Computed elastic constant C12, elastic constant C11, lattice parameter a and elastic constant C44 for crystals of the Cu3Au type that contain nickel

For 7 crystals of the Cu3Au type that contain nickel, the table lists elastic constant C12, elastic constant C11, lattice parameter a and elastic constant C44. These are calculated values, obtained with PBEsol in GPAW 26.7.0.

```
crystal  C12 (GPa)  C11 (GPa)  a (Å)  C44 (GPa)
Cd3Ni        89.65        124  4.080       47.5
AlNi3       173.46        276  3.523      147.4
Ni3Cu       178.89        284  3.491      134.0
MnNi3       162.86        295  3.509      149.0
Ni3Pd       178.19        297  3.589      128.0
TiNi3       164.52        325  3.561      135.0
NiPt3       220.02        362  3.827      118.5
```

There is a general tendency for the elastic constant C44 to be lower where the lattice parameter a is larger. AlNi3 goes against this: its lattice parameter a is larger than that of Ni3Cu (3.523 Å against 3.491 Å), yet its elastic constant C44 is higher (147.4 GPa against 134.0 GPa).